The band gaps reported here for 8 crystals of space group Amm2 are calculated values. They were obtained with FLEUR MaX-R8.1, using WC. Prior to these calculations, all structures had been relaxed with PBEsol. The mean atomic mass is given for reference and is derived from the chemical formula alone.

| crystal | band gap (eV) | mean atomic mass (u) |
|---|---|---|
| LiNbO3 | 2.4 | 29.6 |
| NaNbO3 | 2.0 | 32.8 |
| KNbO3 | 1.9 | 36.0 |
| RbNbO3 | 2.2 | 45.3 |
| Zn2Cu4SiGeSe8 | 0.0 | 69.8 |
| Co4Ru2WMo | 0.0 | 89.7 |
| La2SiGe | 0.0 | 94.6 |
| Gd2SiGe | 0.0 | 103.8 |

The mean atomic masses and band gaps in the table are broadly anticorrelated: crystals with a higher mean atomic mass mostly show a smaller band gap. One deviation from the trend is found when RbNbO3 is compared with NaNbO3: with a higher mean atomic mass (45.3 u against 32.8 u), RbNbO3 nevertheless has a band gap that is larger (2.2 eV against 2.0 eV). Along the series LiNbO3 2.4 eV, NaNbO3 2.0 eV, KNbO3 1.9 eV, RbNbO3 2.2 eV, in which one element is replaced by the one below it in the same group, the band gap does not change monotonically.